For 12 crystals that contain aluminium, the minimum direct gaps were calculated with WC, using Quantum ESPRESSO, and are summarised in the table. Relaxation of the structures had been carried out beforehand with PBEsol. Mean atomic masses were determined from the formulae and are not outputs of the calculations.

```
crystal             mean atomic mass (u)  minimum direct gap (eV)
Al3GaO6 (R-3)                       24.7                     4.71
ScAl2GaN4 (P-42m)                   28.1                     3.29
ScAl2InO6 (R3)                      31.0                     3.75
Al2GeSnO6 (R3)                      34.1                     1.91
AlCuS2 (I-42d)                      38.7                     1.67
Y3Al2InN6 (Cm)                      43.3                     1.34
La2ScAlO6 (R-3)                     44.6                     4.51
LaAl2BiO6 (R32)                     49.8                     2.80
Al2SbP (R3m)                        51.7                     0.33
La2AlBiO6 (I4/m)                    61.0                     2.59
Al4In2As5P (Cm)                     61.9                     1.12
AlGa2SbAs2 (I-4m2)                  73.0                     0.22
```

The mean atomic mass and the minimum direct gap tend to move in opposite directions, a higher mean atomic mass usually being accompanied by a smaller minimum direct gap. The tendency does not hold for La2ScAlO6 compared with Al2GeSnO6. With mean atomic mass values of 44.6 u and 34.1 u, their minimum direct gaps are 4.51 eV and 1.91 eV, so the minimum direct gap of La2ScAlO6 is larger. Of the crystals listed, Al3GaO6 has the largest minimum direct gap, at 4.71 eV, and AlGa2SbAs2 the smallest, at 0.22 eV.